### Crystals of space group P4mm that contain oxygen: Debye temperature and elastic constant C12

The table lists Debye temperature and elastic constant C12 for 16 crystals of space group P4mm that contain oxygen, calculated with MACE-MPA-0 in MACE.

| crystal | elastic Debye temperature (K) | C12 (GPa) |
|---|---|---|
| Th2BiIO2 | 219.86 | 70 |
| CeCu2BiSe2O2 | 232.59 | 42 |
| Th2PIO2 | 237.12 | 22 |
| LaYCu2Te2O2 | 245.42 | 46 |
| CoBiSO2 | 257.50 | 64 |
| Th2SbIO2 | 297.19 | 86 |
| PbTiO3 | 331.66 | 81 |
| Ti2SnPbO6 | 343.48 | 36 |
| KNbSO2 | 379.16 | 81 |
| Ba2TiPbO6 | 395.98 | 78 |
| Sr2ZrHfO6 | 429.44 | 79 |
| CaNbNO2 | 452.99 | 59 |
| Na2TaNbO6 | 490.22 | 130 |
| Sr2HfTiO6 | 505.33 | 100 |
| Mg2ZnCuO4 | 550.87 | 83 |
| MoTeO6 | 597.81 | 175 |

Crystals with a higher elastic constant C12 mostly have a higher Debye temperature as well. Th2SbIO2 and CaNbNO2 break the pattern. The elastic constant C12 of Th2SbIO2 is higher (86 GPa against 59 GPa), but its Debye temperature is lower (297.19 K against 452.99 K).